For each of the 8 crystals that contain caesium below, the elastic constant C13 and volume per atom were calculated with LDA, using the unnamed plane-wave code.

```
crystal,structure,C13 (GPa),volume per atom (Å³)
Cs2RbTaS8,I-42m,9.83,26.52
Cs2PdC2,P-3m1,12.45,26.84
Cs2TiI5Br,I4mm,13.91,36.55
Cs2GeI5Br,I4mm,14.49,36.66
CsRb2TaO8,I-42m,17.51,16.14
Cs3TaO8,I-42m,20.14,17.33
Cs2RbTaO8,I-42m,21.11,16.65
Cs2TaNbO6,P4/mmm,102.58,13.42
```

The largest volume per atom here belongs to Cs2GeI5Br (36.66 Å³), and the smallest to Cs2TaNbO6 (13.42 Å³). As a rule, though not always, a higher elastic constant C13 comes with a smaller volume per atom. The tendency does not hold for Cs2GeI5Br and Cs2RbTaS8. Although Cs2GeI5Br has a higher elastic constant C13 (14.49 GPa, against 9.83 GPa for Cs2RbTaS8), its volume per atom of 36.66 Å³ is larger than the 26.52 Å³ of Cs2RbTaS8.

These calculations say nothing about whether every crystal listed can be made, and some of them exist only on paper.